# Minimum direct gap, effective hole mass and density of crystals that contain selenium: calculated values

Using VASP and LDA, we determined the minimum direct gap, effective hole mass and density of 10 crystals that contain selenium. The table summarizes these results.

| crystal | structure | minimum direct gap (eV) | hole mass (mₑ) | density (g/cm³) |
|---|---|---|---|---|
| Ga4Se3S | Pm | 0.94 | 0.24 | 5.0 |
| Ga2TeSe | P-3m1 | 0.35 | 0.12 | 5.5 |
| BeCd2Se3 | Cc | 1.25 | 0.31 | 5.7 |
| Cd8Se7S | Pm | 0.51 | 0.17 | 5.7 |
| InSbSe3 | R3m | 0.53 | 0.29 | 6.3 |
| CsHgSbSe3 | Cmc2_1 | 1.01 | 0.44 | 6.4 |
| HgPbSe2 | P3m1 | 0.54 | 0.47 | 7.3 |
| SrAu2Se4 | I4_1/a | 0.48 | 1.14 | 7.8 |
| CsPt2Se3 | R-3m | 0.92 | 0.98 | 7.8 |
| Hg4PbSe5 | Imm2 | 0.66 | 1.88 | 7.8 |

Across the table, the density and the effective hole mass mostly increased together. The tendency did not hold for Ga2TeSe compared with Ga4Se3S: with a higher density (5.5 g/cm³ against 5.0 g/cm³), Ga2TeSe had a smaller effective hole mass, 0.12 mₑ against 0.24 mₑ. The extremes of the effective hole mass were 1.88 mₑ for Hg4PbSe5 and 0.12 mₑ for Ga2TeSe.